## Point defects in crystals that contain niobium: maximum shift of a host atom and defect formation energy

Below, 14 point defects in crystals that contain niobium are listed together with their maximum shift of a host atom and defect formation energy. All values were computed in MACE with MACE-MPA-0.

```
crystal	crystal structure	defect	max. shift of a host atom (Å)	defect formation energy (eV)
TaNbRu6	P4/mmm	Nb-on-Ta antisite, cell of 32 atoms	0.005	0.32
NbAlO4	I-4m2	O interstitial, cell of 31 atoms	0.275	1.61
Nb3P2C	R32	P vacancy, cell of 23 atoms	0.066	2.73
TaNbAl6	P4/mmm	Al vacancy (next to 8 Al and 4 Nb), cell of 31 atoms	0.039	2.19
NbMo	Cmm2	Nb vacancy (site 3 of 3), cell of 23 atoms	0.060	3.55
NbInSi2O8	I-4m2	Si vacancy (site 2 of 2), cell of 35 atoms	0.178	13.35
KNbO3	Amm2	K vacancy, cell of 29 atoms	0.053	3.67
Nb4Sn3	I4/mmm	Sn vacancy (14-fold site), cell of 34 atoms	0.142	1.52
Nb2O5	C2/c	O vacancy (next to 3 Nb), cell of 27 atoms	0.273	4.56
Ta3NbN4O4	Cm	Ta interstitial, cell of 37 atoms	0.387	0.38
Hf2NbN3	Immm	Nb-on-Hf antisite, cell of 30 atoms	0.197	1.49
NbSiC2	P3m1	Si-on-Nb antisite, cell of 36 atoms	0.269	0.00
NbC	I4/mmm	O interstitial, −0.8% biaxial strain in the (001) plane, cell of 33 atoms	0.291	2.72
K2TaNbO6	Fm-3m	K interstitial, cell of 31 atoms	0.413	4.60
```

The maximum shift of a host atom ranges from 0.005 Å for the Nb-on-Ta antisite in TaNbRu6 to 0.413 Å for the K interstitial in K2TaNbO6. The defect formation energy shows no systematic dependence on the maximum shift of a host atom for these crystals. The 6 crystals that contain oxygen have a mean maximum shift of a host atom of 0.263 Å, compared with 0.134 Å for the others.